### Mean nearest-neighbour distance and surface energy of films with (100) faces

The table below has 9 films with (100) faces in it. The columns are mean nearest-neighbour distance and surface energy. None of it is measured. It all comes from SevenNet-0 runs in SevenNet 0.13.0.

```
crystal	crystal structure	film	mean nearest-neighbour distance (Å)	surface energy (J/m²)
HfTiO4(100)	Pmn2_1	7.8 Å	1.859	0.50
KLaTiO4(100)	P4/nmm	7.6 Å	2.108	0.70
ZrO2(100)	Pca2_1	10.6 Å	2.040	1.02
SnO2(100)	rutile	11.9 Å	2.066	1.03
NiPtSiGe(100)	Pmn2_1	3.6 Å	2.352	1.03
TaAlO4(100)	C2/m	17.4 Å	1.876	1.36
FeCo4(100)	C2/m	7.1 Å	2.440	2.23
FeCoNi(100)	I4mm	3.7 Å	2.305	2.42
P3N5(100)	Imm2	6.5 Å	1.632	2.50
```

For the surface energy, the two ends are P3N5(100) at 2.50 J/m² and HfTiO4(100) at 0.50 J/m². Compare the surface energy with the mean nearest-neighbour distance. There's no clear pattern in this table.